This table covers 12 point defects in crystals that contain indium. It gives their density of states near the Fermi level and defect formation energy, calculated with PBEsol. The program was VASP 6.6.1.

| crystal | crystal structure | defect | DOS within 0.4 eV of the Fermi level (states/eV per atom) | defect formation energy (eV) |
|---|---|---|---|---|
| In4BSb3As2 | R3m | In-on-As antisite (site 2 of 2), cell of 30 atoms | 0.25 | 1.84 |
| InB2AsP2 | I-4m2 | P vacancy, cell of 29 atoms | 0.18 | 1.16 |
| In2PN | P3m1 | P-on-In antisite (next to 3 N and 1 P), cell of 36 atoms | 0.17 | 1.15 |
| GaIn3Sb2As2 | Pm | In interstitial, cell of 33 atoms | 0.40 | 1.11 |
| In3Cu8Sn | R3m | In vacancy (next to 12 Cu and 4 In), cell of 35 atoms | 0.30 | 0.74 |
| Na3In2Ag | Fd-3m | In interstitial, cell of 25 atoms | 0.34 | 0.66 |
| In4SbAs2P | Cmmm | P-on-In antisite (next to 2 As, 2 P and 2 Sb), cell of 32 atoms | 0.45 | 0.51 |
| MgIn2 | I4/mmm | In vacancy, cell of 26 atoms | 0.43 | 0.37 |
| ScIn3 | Cu3Au type | In vacancy, cell of 31 atoms | 0.44 | 0.18 |
| Ga2InAu2 | P6_3/mmc | Ga-on-In antisite, cell of 30 atoms | 0.33 | 0.13 |
| LiIn2Ru | Heusler | Ru vacancy, cell of 31 atoms | 0.44 | -0.19 |
| InMo6As | Pm-3 | As-on-In antisite, cell of 32 atoms | 0.55 | -0.73 |

The density of states near the Fermi level ranges from 0.17 states/eV per atom for the P-on-In antisite in In2PN to 0.55 states/eV per atom for the As-on-In antisite in InMo6As. In most cases a higher defect formation energy goes with a lower density of states near the Fermi level. This is a tendency, not a law.

Not every pair fits. For the P-on-In antisite in In4SbAs2P the defect formation energy is 0.51 eV and the density of states near the Fermi level is 0.45 states/eV per atom. For the Ga-on-In antisite in Ga2InAu2 they are 0.13 eV and 0.33 states/eV per atom. The density of states near the Fermi level of the P-on-In antisite in In4SbAs2P is higher, although its defect formation energy is higher. For the 3 crystals that contain phosphorus, the density of states near the Fermi level averages 0.27 states/eV per atom. The remaining crystals average 0.39 states/eV per atom.